Crystals with the spinel structure: density and mean nearest-neighbour distance

The table covers 12 crystals with the spinel structure. Its columns give the density and mean nearest-neighbour distance, computed with PBEsol in VASP. The mean atomic mass is not a calculated result. It follows directly from the formula.

| crystal | density (g/cm³) | mean atomic mass (u) | mean nearest-neighbour distance (Å) |
|---|---|---|---|
| Zn2SiO4 | 5.4 | 32 | 1.792 |
| LiCo2O4 | 5.0 | 27 | 1.882 |
| GaFe2O4 | 5.6 | 35 | 1.920 |
| LiCr2O4 | 4.3 | 25 | 1.944 |
| Cr2CoO4 | 5.3 | 32 | 1.962 |
| Ga2CoO4 | 6.0 | 37 | 1.971 |
| LiTi2O4 | 3.8 | 24 | 1.988 |
| MnRh2O4 | 6.9 | 46 | 2.023 |
| PdRh2O4 | 7.7 | 54 | 2.038 |
| KMo2O4 | 5.0 | 42 | 2.130 |
| Co2NiSe4 | 7.1 | 70 | 2.284 |
| Al2HgS4 | 4.7 | 55 | 2.435 |

The mean nearest-neighbour distance ranges from 1.792 Å for Zn2SiO4 to 2.435 Å for Al2HgS4. Here mean atomic mass and mean nearest-neighbour distance mostly rise together. A higher mean atomic mass usually comes with a larger mean nearest-neighbour distance. GaFe2O4 is an exception. Its mean atomic mass is higher than that of LiTi2O4 (35 u against 24 u). Yet its mean nearest-neighbour distance is smaller: 1.920 Å against 1.988 Å. Likewise, compare Zn2SiO4 with LiCr2O4. With 32 u, Zn2SiO4 has the higher mean atomic mass, while LiCr2O4 has 25 u. Still, the mean nearest-neighbour distance of Zn2SiO4 is smaller: 1.792 Å, whereas LiCr2O4 has 1.944 Å.